**Computed density of states near the Fermi level and net spin moment per atom of crystals that contain manganese**

The table below lists the density of states near the Fermi level and net spin moment per atom of 10 crystals that contain manganese, calculated with PBE in GPAW.

| crystal | structure | DOS within 0.2 eV of the Fermi level (states/eV per atom) | net moment per atom (μB) |
|---|---|---|---|
| MnCoPd | P3m1 | 1.214 | 1.756 |
| MgMn2Ir | Ama2 | 1.036 | 1.833 |
| MnFe3Pd2Pt2 | P4mm | 0.693 | 1.757 |
| MnNiO2 | I4_1/amd | 0.609 | 1.543 |
| MgMnGe | P4/nmm | 0.565 | 0.681 |
| Cs2MnAuCl6 | P-3m1 | 0.532 | 0.400 |
| TaMnP | P4/nmm | 0.515 | 0.519 |
| MnZn2Cu | P4/mmm | 0.489 | 0.677 |
| LaMnSi2 | Cmcm | 0.395 | 0.473 |
| CsLuMn2O6 | P-6m2 | 0.128 | 0.593 |

Crystals with a larger net spin moment per atom mostly have a higher density of states near the Fermi level as well. Compare CsLuMn2O6 and Cs2MnAuCl6: the net spin moment per atom is larger for CsLuMn2O6 (0.593 μB, against 0.400 μB), but the density of states near the Fermi level is lower (0.128 states/eV per atom, against 0.532 states/eV per atom).

MnCoPd and MnFe3Pd2Pt2 are a useful pair here: almost the same net spin moment per atom (1.756 μB versus 1.757 μB), but a clearly different density of states near the Fermi level (1.214 states/eV per atom versus 0.693 states/eV per atom). The net spin moment per atom ranges from 0.400 μB for Cs2MnAuCl6 to 1.833 μB for MgMn2Ir. These results don't settle whether the crystals can be made. Some of them exist only on paper.